For 7 crystals of space group P3m1, we calculated the net spin moments per atom with PBE, using FLEUR. The results are collected in the table below. All structures were taken from an earlier relaxation with PBE+D3(BJ). The mean atomic mass in the table is not a calculated quantity. It follows directly from the chemical formula.

```
crystal,mean atomic mass (u),net moment per atom (μB)
Re2TeSe3,122.8,0.052
ReWTeS3,99.0,0.000
ReWSeS3,90.9,0.001
ReMoSeS3,76.2,0.019
VMoSe3S,69.3,0.126
V2Se3S,61.8,0.275
VSnSeS3,57.5,0.178
```

Of all the entries, V2Se3S reaches the largest net spin moment per atom (0.275 μB), while ReWTeS3 has the smallest net spin moment per atom (0.000 μB). The net spin moment per atom and the mean atomic mass largely run against each other here: a larger net spin moment per atom usually comes with a lower mean atomic mass. One exception is given by Re2TeSe3 and ReWSeS3: the net spin moment per atom is larger for Re2TeSe3 (0.052 μB) than for ReWSeS3 (0.001 μB), while the mean atomic mass is higher for Re2TeSe3 (122.8 u) than for ReWSeS3 (90.9 u). The mean net spin moment per atom is 0.018 μB among the 4 entries that contain rhenium and 0.193 μB among those that do not.